Below, 11 point defects in crystals that contain oxygen are compared by their maximum atomic spin moment and gap between filled and empty levels, each calculated with PW91 as implemented in SIESTA 5.4.2.

```
crystal    crystal structure                                          defect  max. spin moment of an atom (μB)  gap between filled and empty levels (eV)
Zn2SiO4                I-42d                      In-doped, cell of 28 atoms                             0.164                                     0.000
KNa2AuO2                Pnnm                     K vacancy, cell of 23 atoms                             0.143                                     0.000
NaRhO2                  R-3m  25% Mg, −3% biaxial strain in the (0001) plane                             0.765                                     0.332
CaMgZnO3                P3m1                    Zn vacancy, cell of 23 atoms                             0.486                                     0.103
MgZnO2                  R-3m                    Zn vacancy, cell of 27 atoms                             0.175                                     0.000
ZrHf2TiO8               Pmm2                       F-doped, cell of 24 atoms                             0.722                                     0.335
ZrTiPb2O6               Pmm2                                         8.33% P                             0.508                                     0.000
SnO2                P4_2/mnm                    Sn vacancy, cell of 23 atoms                             0.651                                     0.000
Cd2As2O7                C2/m                       N-doped, cell of 33 atoms                             0.687                                     0.527
Mg2ZnCdO4               P3m1                    Cd vacancy, cell of 31 atoms                             0.506                                     0.042
PdSeO4                  C2/c                                          25% Ag                             0.307                                     0.091
```

Looking down the table, the crystals with a larger maximum atomic spin moment mostly show a larger gap between filled and empty levels as well. The Sn vacancy in SnO2 does not fit this tendency: its maximum atomic spin moment is larger than that of PdSeO4 with 25% Ag (0.651 μB against 0.307 μB), yet its gap between filled and empty levels is smaller (0.000 eV against 0.091 eV).